**The mean nearest-neighbour distance, density and formation energy of crystals that contain tungsten**

Using UPET 0.3.1 and PET-OMat-S, I worked out the mean nearest-neighbour distance, density and formation energy of 10 crystals that contain tungsten. The results are gathered in the table.

```
crystal             mean nearest-neighbour distance (Å)  density (g/cm³)  formation energy (eV/atom)
Ti2TaRu4W (P4/mmm)                               2.6963             11.9                      -0.350
VWN2 (P-6m2)                                     2.1301             11.4                      -0.794
ZrWN2 (Imm2)                                     2.2090             11.2                      -0.984
W2Mo5N7 (P-6m2)                                  2.1764             11.0                      -0.354
VW2CN2 (P3m1)                                    2.1486             12.7                      -0.504
AlCo4W (F-43m)                                   2.4478             10.5                      -0.065
Ta2W2CN3 (P3m1)                                  2.1993             15.1                      -0.649
W4MoAs4C (P3m1)                                  2.4714             12.6                       0.139
Co3W (P6_3/mmc)                                  2.4984             13.0                      -0.096
MnW (Cmmm)                                       2.5836             14.2                       0.112
```

The formation energies range from -0.984 eV/atom for ZrWN2 up to 0.139 eV/atom for W4MoAs4C. I see a general tendency for the mean nearest-neighbour distance to be larger when the formation energy is higher. It is a tendency, not a law. VW2CN2 and ZrWN2 break the pattern. With -0.504 eV/atom, VW2CN2 has the higher formation energy (against -0.984 eV/atom for ZrWN2), while its mean nearest-neighbour distance of 2.1486 Å is smaller than the 2.2090 Å of ZrWN2. The 5 crystals that contain nitrogen have a mean formation energy of -0.657 eV/atom, the others one of -0.052 eV/atom. Keep in mind that calculations of this sort leave open whether all of these crystals can be made, and some exist only on paper.